For 7 crystals of space group R-3m that contain oxygen, the table gives the volume per atom, density and band gap as calculated with r2SCAN. The calculations were run in GPAW. Unlike the other columns, the mean atomic mass needs no calculation, since it is fixed by the formula alone.

\begin{tabular}{lrrrr}
\hline
crystal & volume per atom (Å³) & density (g/cm³) & band gap (eV) & mean atomic mass (u) \\
\hline
CuAuO2 & 14.4 & 8.41 & 0.000 & 73.1 \\
Cu3AgO2 & 14.2 & 6.45 & 0.914 & 55.1 \\
Ti3Cd2O8 & 12.7 & 4.98 & 2.277 & 38.2 \\
SrCa2P2O8 & 11.9 & 3.85 & 6.097 & 27.5 \\
Ca3P2O8 & 11.5 & 3.46 & 6.264 & 23.9 \\
MgTi4O8 & 11.3 & 3.90 & 0.000 & 26.4 \\
NaRhO2 & 10.9 & 6.02 & 1.638 & 39.5 \\
\hline
\end{tabular}

In this table, a higher density mostly goes along with a smaller band gap. MgTi4O8 and NaRhO2 are one counterexample. The density of NaRhO2 (6.02 g/cm³) is higher than that of MgTi4O8 (3.90 g/cm³), but the band gap of NaRhO2 (1.638 eV) is larger than that of MgTi4O8 (0.000 eV). For SrCa2P2O8 the density is 3.85 g/cm³, and for MgTi4O8 it is 3.90 g/cm³, which is almost the same. The band gap, on the other hand, is 6.097 eV for SrCa2P2O8 and 0.000 eV for MgTi4O8.